Films that contain palladium: surface energy and work function

This section looks at 13 films that contain palladium. For each of them, the surface energy and work function were calculated with PBEsol, using VASP.

```
crystal,crystal structure,film,surface energy (J/m²),work function (eV)
Au3Pd(111),Cu3Au type,4.7 Å,1.224,5.61
Pd2RhIr(010),C2/m,5.4 Å,2.499,5.08
Ni3Pd(010),P2_1/m,5.4 Å,2.300,4.97
CoNiPdSi6(100),Imm2,7.7 Å,1.424,4.91
CoPdSiGe(100),P2_1,14.1 Å,1.056,4.69
MnPdTe2(10-10),P-3m1,3.6 Å,0.516,4.67
PdTeSe(11-20),P3m1,9.8 Å,0.759,4.64
PdGe(010),Pnma,7.1 Å,1.363,4.58
Ni2PdSb4(001),C2/m,15.9 Å,0.634,4.58
HfPdSi(010),Pnma,3.8 Å,2.221,4.55
Cd3Pd(111),Cu3Au type,9.6 Å,0.779,4.50
InPd2(100),Pnma,5.6 Å,1.424,4.49
Hf2Pd(100),I4/mmm,8.2 Å,2.287,3.77
```

The work function ranges from 3.77 eV for Hf2Pd(100) up to 5.61 eV for Au3Pd(111). The surface energy and the work function do not seem to be related in any clear way for these crystals. Ni3Pd(010) and Hf2Pd(100) have nearly the same surface energy (2.300 J/m² and 2.287 J/m²), but their work function is clearly different, 4.97 eV for Ni3Pd(010) and 3.77 eV for Hf2Pd(100).